## Table of surface energy, density of states near the Fermi level and work function for films with (111) faces

For 12 films with (111) faces, the table gives the surface energy, density of states near the Fermi level and work function as calculated with PBE using SIESTA.

```
crystal     crystal structure    film  surface energy (J/m²)  DOS within 0.2 eV of the Fermi level (states/eV per atom)  work function (eV)
Ir(111)                   fcc   8.9 Å                    2.6                                                      1.062                 5.1
Au(111)                   fcc  16.8 Å                    1.0                                                      0.296                 5.0
Co(111)                   fcc   8.1 Å                    2.3                                                      0.788                 4.9
Fe3Pt(111)         Cu3Au type   4.3 Å                    2.1                                                      1.134                 4.7
NbRu3(111)         Cu3Au type  11.2 Å                    2.4                                                      1.207                 4.3
Ag(111)                   fcc  12.0 Å                    0.9                                                      0.285                 4.3
Al3Ni(111)         Cu3Au type  11.1 Å                    0.7                                                      0.393                 3.9
Ti(111)                   fcc  14.2 Å                    2.0                                                      1.871                 3.9
Al(111)                   fcc  14.0 Å                    0.9                                                      0.469                 3.8
YPb3(111)          Cu3Au type  14.1 Å                    0.4                                                      0.629                 3.4
LuGa3(111)         Cu3Au type   4.9 Å                    1.0                                                      0.542                 3.4
La3In(111)         Cu3Au type   8.8 Å                    0.8                                                      1.318                 2.4
```

In most cases, a crystal with a larger work function also has a higher surface energy. One exception is Au(111). It has a larger work function than NbRu3(111), 5.0 eV against 4.3 eV, but a lower surface energy, 1.0 J/m² against 2.4 J/m². The surface energy ranges from 0.4 J/m² for YPb3(111) to 2.6 J/m² for Ir(111).